### Table of minimum direct gaps for crystals that contain oxygen

Here we look at 12 crystals that contain oxygen. The table shows their minimum direct gaps. We calculated these values with HSE06, using VASP 6.6.1. Keep in mind how the structures were prepared. They were relaxed earlier with PBE. Note the mean atomic mass in the table. It depends only on the formula and is not a calculation result. Keep one limit in mind. These calculations do not show whether all of these crystals can be made. Some are known only on paper.

| crystal | structure | minimum direct gap (eV) | mean atomic mass (u) |
|---|---|---|---|
| Ba2NbBiO6 | Fm-3m | 3.27 | 67.3 |
| InAgO2 | R-3m | 2.37 | 63.7 |
| Ta2O5 | I4/mmm | 3.02 | 63.1 |
| ZnCdO2 | Cm | 1.44 | 52.4 |
| Hf2VAlO8 | I-4 | 3.17 | 46.9 |
| BaSrZrTiO6 | Pmm2 | 4.01 | 46.0 |
| ZnO | rock salt | 3.48 | 40.7 |
| BaMgTi2O6 | Pmm2 | 4.71 | 35.3 |
| SnSiO4 | P-3m1 | 3.35 | 35.1 |
| Ca2ZrTiO6 | I4/m | 4.43 | 31.5 |
| TiO2 | P6_222 | 4.96 | 26.6 |
| KCO2 | Pbam | 4.47 | 20.8 |

The minimum direct gap and the mean atomic mass tend to move in opposite directions. Where the minimum direct gap is larger, the mean atomic mass is usually lower. A few crystals may not follow this. Here is one exception. The minimum direct gap of Ba2NbBiO6 is 3.27 eV, and that of ZnCdO2 is 1.44 eV. So Ba2NbBiO6 has the larger minimum direct gap. But the mean atomic mass of Ba2NbBiO6 is higher: 67.3 u, compared with 52.4 u for ZnCdO2.

Which crystal has the largest minimum direct gap? The answer is TiO2, with 4.96 eV. The smallest minimum direct gap is found for ZnCdO2, with 1.44 eV. Let us compare averages. The 4 crystals that contain titanium have a mean minimum direct gap of 4.53 eV. The rest have a mean minimum direct gap of 3.07 eV.